Table: volume per atom and formation energy of crystals that contain sodium

This table gives calculated values of the volume per atom and formation energy for 11 crystals that contain sodium. All calculations were carried out with PBEsol in the unnamed plane-wave code.

| crystal | structure | volume per atom (Å³) | formation energy (eV/atom) |
|---|---|---|---|
| NaLiO2 | P6_3/mmc | 10.3 | −1.1126 |
| NaLiNb2O6 | R3 | 11.9 | −2.5747 |
| NaLiNb4O10 | C2/m | 12.1 | −2.5294 |
| Na2GaNiF7 | Imma | 12.3 | −2.4487 |
| NaEuHfWO6 | F-43m | 12.7 | −2.7356 |
| NaCuRe2O8 | I-4 | 14.6 | −1.5046 |
| Na3ClF2 | C2/m | 15.6 | −2.3549 |
| NaInO | P4/mmm | 16.5 | −0.9324 |
| Na4Sb4Se7S | R3m | 25.0 | −0.6353 |
| NaFeBr4 | P4/mmm | 33.2 | −0.7258 |
| Na2PdI6 | Fm-3m | 35.4 | −0.7431 |

The formation energy ranges from −2.7356 eV/atom for NaEuHfWO6 to −0.6353 eV/atom for Na4Sb4Se7S. Crystals with a higher formation energy tend to have a larger volume per atom as well, although the trend is not perfect. The trend does not hold everywhere. Compare NaLiO2 and NaEuHfWO6, with a formation energy of −1.1126 eV/atom and −2.7356 eV/atom respectively. Although NaLiO2 has the higher formation energy, its volume per atom of 10.3 Å³ is smaller than the 12.7 Å³ found for NaEuHfWO6. The same is true of Na4Sb4Se7S and Na2PdI6. With a formation energy of −0.6353 eV/atom, Na4Sb4Se7S sits above Na2PdI6 at −0.7431 eV/atom, yet the volume per atom of Na4Sb4Se7S (25.0 Å³) is smaller than that of Na2PdI6 (35.4 Å³).